## Computed band gap, minimum optical phonon frequency and maximum zone-centre phonon frequency without LO shift of crystals of three elements

This entry collects band gap, minimum optical phonon frequency and maximum zone-centre phonon frequency without LO shift of 10 crystals of three elements, each obtained with LDA in CP2K.

```
crystal      structure  band gap (eV)  min. optical phonon at Γ (cm⁻¹)  max. phonon at Γ, no LO shift (cm⁻¹)
Al2SbAs         P4/mmm           0.00                           −44.90                                 272.7
Hg2AsI             R3m           0.00                            18.82                                 201.2
BiSb3Se6           R3m           0.00                            24.32                                 206.4
ZnGeSe2           R-3m           0.00                            32.18                                 188.1
AlGa3Sb4          P3m1           0.16                            35.63                                 328.5
AlIn3As4         P-43m           0.21                            48.62                                 332.5
YAl2N3            P3m1           2.30                            80.13                                 788.5
Ca2AlSb           Amm2           0.00                            85.88                                 258.9
GaAl3N4          P-43m           3.41                           245.69                                 716.5
TiNiSi    half-Heusler           0.83                           309.29                                 354.3
```

Averaged over the 4 crystals that contain antimony, the band gap is 0.04 eV, compared with 1.12 eV for the rest. The band gap tends to follow the maximum zone-centre phonon frequency without LO shift: a higher maximum zone-centre phonon frequency without LO shift usually comes with a larger band gap. YAl2N3 and GaAl3N4 go against this tendency: YAl2N3 has the higher maximum zone-centre phonon frequency without LO shift (788.5 cm⁻¹ against 716.5 cm⁻¹), yet its band gap is smaller (2.30 eV against 3.41 eV).

Where the phonon table shows a negative frequency, the frequency is imaginary. This indicates that the crystal is not stable in the listed structure.